Calculated band gaps for crystals that contain cadmium

This table covers 15 crystals that contain cadmium. Its columns give the band gaps. The numbers come from LDA calculations run in Quantum ESPRESSO. Keep in mind how the structures were prepared. They were relaxed earlier with PBEsol. The column with the mean atomic mass needs no calculation. You can get it from the formula alone. A measured band gap is usually larger than one calculated with LDA.

\begin{tabular}{lrrr}
\hline
crystal & structure & mean atomic mass (u) & band gap (eV) \\
\hline
CdHg5Sb4 & P-42m & 160.2 & 0.00 \\
CdPbTe2 & R-3m & 143.7 & 0.00 \\
Cd4HgTe5 & Cm & 128.8 & 0.17 \\
CdTe & wurtzite & 120.0 & 0.52 \\
Cd5Te4Se & I-4 & 115.1 & 0.42 \\
Cd4Te3Se & Pm & 113.9 & 0.26 \\
MgCdTe2 & P3m1 & 98.0 & 1.15 \\
TiCd2 & P6\_3/mmc & 90.9 & 0.00 \\
GaCd3N & Pm-3m & 84.2 & 0.00 \\
GaCdCu & Pmmm & 81.9 & 0.00 \\
Cd4HgS5 & Cm & 81.1 & 0.47 \\
MnAlCd2 & Heusler & 76.7 & 0.00 \\
CdO & wurtzite & 64.2 & 0.00 \\
CdSnO3 & C2/m & 55.8 & 0.38 \\
Mg2ZnCdS4 & Pm & 44.3 & 1.87 \\
\hline
\end{tabular}

The band gap does not rise or fall in any clear way with the mean atomic mass. For these crystals, the two seem unrelated.